Below are the minimum optical phonon frequency, volume per atom, density and maximum zone-centre phonon frequency without LO shift of 10 crystals of three elements. We calculated them with PBE, using GPAW.

| crystal | min. optical phonon at Γ (cm⁻¹) | volume per atom (Å³) | density (g/cm³) | max. phonon at Γ, no LO shift (cm⁻¹) |
|---|---|---|---|---|
| Al2SbP (P-4m2) | 98.39 | 25.139 | 3.413 | 373.1 |
| SiGe2Sn (I-42d) | 64.20 | 25.554 | 4.745 | 375.4 |
| Tl2PdCl4 (P4/mmm) | 25.34 | 32.325 | 4.821 | 307.4 |
| MgHgSe2 (P3m1) | 34.55 | 28.822 | 5.514 | 255.3 |
| W2MoSi6 (C222) | 153.01 | 13.624 | 8.561 | 413.9 |
| ScAuSn (half-Heusler) | 145.78 | 22.956 | 8.696 | 196.7 |
| HfTiC2 (P4/mmm) | 217.70 | 11.530 | 9.014 | 644.0 |
| TaNbBi2 (Imm2) | 77.88 | 23.212 | 12.373 | 202.9 |
| Ta3NbC4 (Pm-3m) | 145.98 | 11.222 | 12.648 | 604.1 |
| Ta2RuRe (Heusler) | 150.19 | 16.196 | 16.640 | 185.5 |

On the whole, a crystal with a larger volume per atom has a lower density. This is a tendency, not a law. Compare TaNbBi2 and W2MoSi6. TaNbBi2 has the larger volume per atom, 23.212 Å³ against 13.624 Å³. But its density, 12.373 g/cm³, is higher than the 8.561 g/cm³ of W2MoSi6. TaNbBi2 is the denser crystal, though its volume per atom is larger. That comes down to atomic mass. The average is 173.0 u for TaNbBi2 and 70.2 u for W2MoSi6. Mass divided by volume per atom gives the density. Of all the crystals here, Ta2RuRe has the highest density: 16.640 g/cm³. At the other end sits Al2SbP, with 3.413 g/cm³.